A table of mean nearest-neighbour distance, lattice parameter c and minimum optical phonon frequency for crystals of space group I4mm

Here we have 10 crystals of space group I4mm. For each one the table gives the mean nearest-neighbour distance, lattice parameter c and minimum optical phonon frequency. These are calculated values, from PBE runs in CP2K.

| crystal | mean nearest-neighbour distance (Å) | c (Å) | min. optical phonon at Γ (cm⁻¹) |
|---|---|---|---|
| MoSiGe | 2.6399 | 8.12 | 185.20 |
| LaIrGe3 | 2.6183 | 10.21 | 85.63 |
| LaRhSi3 | 2.5542 | 9.89 | 124.37 |
| AlNiCu | 2.4830 | 8.46 | 193.08 |
| ScIrSi3 | 2.4526 | 9.82 | 87.55 |
| HfMoSe5 | 2.4255 | 12.24 | -33.21 |
| ScBiTeO2 | 2.4223 | 12.50 | 35.23 |
| LuCo2SiGe | 2.4134 | 9.86 | 133.39 |
| HfMoS5 | 2.2923 | 11.48 | -48.79 |
| SrTi2PbO6 | 2.0400 | 8.33 | 72.76 |

Which crystal has the highest minimum optical phonon frequency? It is AlNiCu, at 193.08 cm⁻¹. The lowest belongs to HfMoS5, at -48.79 cm⁻¹. A rough rule holds in this set. A higher minimum optical phonon frequency tends to come with a smaller lattice parameter c. Treat it as a tendency only.

The trend does not hold for every pair. Compare LaRhSi3 with SrTi2PbO6. The minimum optical phonon frequency of LaRhSi3 is 124.37 cm⁻¹, that of SrTi2PbO6 is 72.76 cm⁻¹. But the lattice parameter c of LaRhSi3 is larger, at 9.89 Å against 8.33 Å. A further case is ScBiTeO2 versus HfMoS5. ScBiTeO2 has the higher minimum optical phonon frequency, 35.23 cm⁻¹ compared with -48.79 cm⁻¹. Even so, its lattice parameter c is larger. It comes to 12.50 Å, while HfMoS5 has 11.48 Å. Now group the crystals. Take the 4 that contain silicon. Their minimum optical phonon frequency averages 132.63 cm⁻¹. For the rest, the average is 50.78 cm⁻¹. Read the minus signs in this table with care. Each negative phonon frequency marks an imaginary frequency. So the structure, in this form, is not stable.